Calculated maximum gap near the Fermi level, change in volume per atom and substitution energy for point defects in crystals that contain mercury

Listed here are the maximum gap near the Fermi level, change in volume per atom and substitution energy of 9 point defects in crystals that contain mercury. All values were obtained from r2SCAN+rVV10 calculations run in the unnamed plane-wave code.

```
crystal	crystal structure	defect	max. gap near the Fermi level (eV)	change in volume (%)	substitution energy (eV)
HgCN2	P2_1/c	As-doped, cell of 32 atoms	1.268	1.9	2.801
HgS	zinc blende	Pb-doped, cell of 32 atoms	0.450	1.8	-0.230
HgSe	P3_221	Pt-doped, cell of 24 atoms	0.495	-3.3	0.915
HgO	P3_221	Se-doped, cell of 24 atoms	0.778	4.6	1.138
HgTe	zinc blende	Se-doped, cell of 32 atoms	0.399	-1.0	1.415
AlAgHg2S4	I-42m	In-doped, cell of 32 atoms	0.846	0.9	-0.340
GaCuHg2S4	I-4	Al-doped, cell of 32 atoms	0.322	-0.6	-1.201
Ag2HgGeTe3S	Cm	Se-doped, cell of 32 atoms	0.294	0.8	0.192
ZnHgS2	P3m1	As-doped, cell of 36 atoms	0.290	0.5	1.838
```

No consistent tendency linking substitution energy to change in volume per atom can be made out from these data. A mean substitution energy of 0.052 eV is obtained for the 5 crystals that contain sulfur, compared with 1.567 eV for the others. The defect energies refer to neutral defects, with atoms exchanged with the pure elements.